## Results for crystals of space group Fm-3m: density, mean nearest-neighbour distance and density of states near the Fermi level

This page gives calculated density, mean nearest-neighbour distance and density of states near the Fermi level for 9 crystals of space group Fm-3m. The calculations were done in GPAW at the PBE level.

| crystal | density (g/cm³) | mean nearest-neighbour distance (Å) | DOS within 0.2 eV of the Fermi level (states/eV per atom) |
|---|---|---|---|
| Sr2CoH6 | 3.872 | 1.8368 | 0.2 |
| HfCrF6 | 4.085 | 2.0316 | 0.5 |
| Sr2MgIrO6 | 6.460 | 2.1192 | 0.7 |
| Li3Pt | 6.307 | 2.6429 | 0.3 |
| AlAg3 | 8.465 | 2.8161 | 0.3 |
| Nb3W | 11.021 | 2.8287 | 1.1 |
| GaPb3 | 9.826 | 3.3603 | 0.6 |
| InPb3 | 9.944 | 3.4181 | 0.6 |
| TlPb3 | 10.839 | 3.4509 | 0.6 |

On the whole, the density of states near the Fermi level and the density go up together: a higher density of states near the Fermi level tends to come with a higher density. Sr2MgIrO6 and GaPb3 do not follow this. The density of states near the Fermi level of Sr2MgIrO6 is higher (0.7 states/eV per atom versus 0.6 states/eV per atom), but its density of 6.460 g/cm³ is lower than the 9.826 g/cm³ of GaPb3. Of all crystals in the table, Nb3W has the highest density of states near the Fermi level (1.1 states/eV per atom) and Sr2CoH6 the lowest density of states near the Fermi level (0.2 states/eV per atom).